### Calculated elastic constant C11, elastic constant C13 and elastic constant C12 of crystals of two elements

Listed below are the elastic constant C11, elastic constant C13 and elastic constant C12 of 11 crystals of two elements, each computed at the PBE level with the unnamed code.

| crystal | C11 (GPa) | C13 (GPa) | C12 (GPa) |
|---|---|---|---|
| TaN (NiAs type) | 637.81 | 170.08 | 223.43 |
| TaSi2 (P6_422) | 357.12 | 86.84 | 76.57 |
| SiSe2 (I-42d) | 38.74 | 17.77 | −1.58 |
| VSi2 (P6_422) | 366.27 | 74.52 | 56.18 |
| Si5Ge (P3m1) | 171.64 | 35.61 | 44.61 |
| NbSi2 (P6_422) | 348.00 | 77.91 | 69.39 |
| AlAs (wurtzite) | 124.13 | 31.38 | 45.04 |
| AlSb (wurtzite) | 91.18 | 22.91 | 32.70 |
| MgO (P6_3mc) | 184.09 | 66.60 | 96.88 |
| SiC (R-3m) | 456.57 | 43.75 | 73.39 |
| Al2S3 (R-3c) | 174.18 | 51.64 | 65.74 |

The highest elastic constant C13 in the set belonged to TaN, at 170.08 GPa, while SiSe2 had the lowest elastic constant C13, at 17.77 GPa. A tendency was seen for the elastic constant C13 to be higher in crystals with a higher elastic constant C12. The trend was broken by SiC and VSi2: although the elastic constant C12 was higher for SiC (73.39 GPa) than for VSi2 (56.18 GPa), the elastic constant C13 of SiC was lower, at 43.75 GPa against 74.52 GPa. Moving down the group gave a continuous increase in the elastic constant C13 (VSi2 74.52 GPa, NbSi2 77.91 GPa, TaSi2 86.84 GPa).